**Calculated substitution energy and maximum gap near the Fermi level of point defects in crystals that contain nitrogen**

For 15 point defects in crystals that contain nitrogen, the substitution energy and maximum gap near the Fermi level were calculated with r2SCAN using VASP, and the results are collected in the following table.

| crystal | crystal structure | defect | substitution energy (eV) | max. gap near the Fermi level (eV) |
|---|---|---|---|---|
| YSc2N3 | P2/m | S-doped, cell of 24 atoms | 0.486 | 0.374 |
| ScAlN2 | P-3m1 | Ti-doped, cell of 48 atoms | 0.187 | 0.469 |
| Sc3AlN4 | R-3m | Ti-doped, cell of 32 atoms | 0.435 | 0.487 |
| Y3Sc4N7 | R3m | Sr-doped, cell of 42 atoms | 4.023 | 0.524 |
| Ba2ZnAsN | P2_1/m | In-doped, cell of 40 atoms | 0.918 | 0.705 |
| YSc5In2N8 | R3m | S-doped, cell of 48 atoms | 0.957 | 1.020 |
| Ta3N5 | Cmcm | Zr-doped, cell of 48 atoms | 0.508 | 1.660 |
| Sc4In3N7 | C2/m | Cd-doped, cell of 28 atoms | 1.911 | 1.699 |
| GaN | zinc blende | P-doped, cell of 54 atoms | 2.458 | 1.715 |
| Al2Ga3InN6 | Pm | Sc-doped, cell of 24 atoms | -0.068 | 1.872 |
| Mg3MoN4 | Pmn2_1 | Ga-doped, cell of 32 atoms | 2.629 | 3.096 |
| BN | – | S-doped, sheet, cell of 32 atoms | 5.038 | 3.134 |
| Si3N4 | P31c | Cd-doped, cell of 28 atoms | 8.668 | 3.728 |
| MgSiN2 | Pna2_1 | Sn-doped, cell of 32 atoms | 4.208 | 4.057 |
| AgBC4N4 | P-43m | Zn-doped, cell of 40 atoms | 3.163 | 4.345 |

In general, the substitution energy is higher where the maximum gap near the Fermi level is larger, with some exceptions. A case that does not fit is that of Sc-doped Al2Ga3InN6 and Sr-doped Y3Sc4N7. The maximum gap near the Fermi level is 1.872 eV for Sc-doped Al2Ga3InN6 and 0.524 eV for Sr-doped Y3Sc4N7, and the substitution energy is -0.068 eV and 4.023 eV, so the crystal with the larger maximum gap near the Fermi level here has the lower substitution energy. Another case that runs against the tendency involves Zn-doped AgBC4N4 and S-doped BN. The maximum gap near the Fermi level is larger for Zn-doped AgBC4N4, at 4.345 eV, than for S-doped BN, at 3.134 eV, whereas the substitution energy is lower for Zn-doped AgBC4N4 (3.163 eV) than for S-doped BN (5.038 eV). If the table is divided into the 6 crystals that contain scandium and the others, the mean maximum gap near the Fermi level of the two groups is 0.762 eV and 2.701 eV respectively. In this set, Zn-doped AgBC4N4 stands at the top in maximum gap near the Fermi level, with 4.345 eV, and S-doped YSc2N3 at the bottom, with 0.374 eV.